The maximum zone-centre phonon frequency without LO shift and volume per atom of crystals that contain nitrogen from calculation

The following table reports calculated values of the maximum zone-centre phonon frequency without LO shift and volume per atom for 7 crystals that contain nitrogen, obtained at the SevenNet-0 level in SevenNet.

| crystal | max. phonon at Γ, no LO shift (cm⁻¹) | volume per atom (Å³) |
|---|---|---|
| Ca3BiN (Pm-3m) | 272.76 | 23.8 |
| Ga7As2P3N2 (Cm) | 367.00 | 18.9 |
| AlIn2AsN2 (P3m1) | 673.22 | 17.2 |
| YN (rock salt) | 238.82 | 14.9 |
| TmN (rock salt) | 250.77 | 14.0 |
| HfTiN2 (P-3m1) | 638.69 | 10.7 |
| Ti4WCN4 (Imm2) | 539.93 | 9.8 |

The volume per atom spans the range from 9.8 Å³ for Ti4WCN4 to 23.8 Å³ for Ca3BiN. Knowing the maximum zone-centre phonon frequency without LO shift of a crystal in this set says little about its volume per atom, since the two vary without any evident pattern. Some of the crystals considered here exist only on paper, and calculations of this kind do not reveal whether all of them can be made.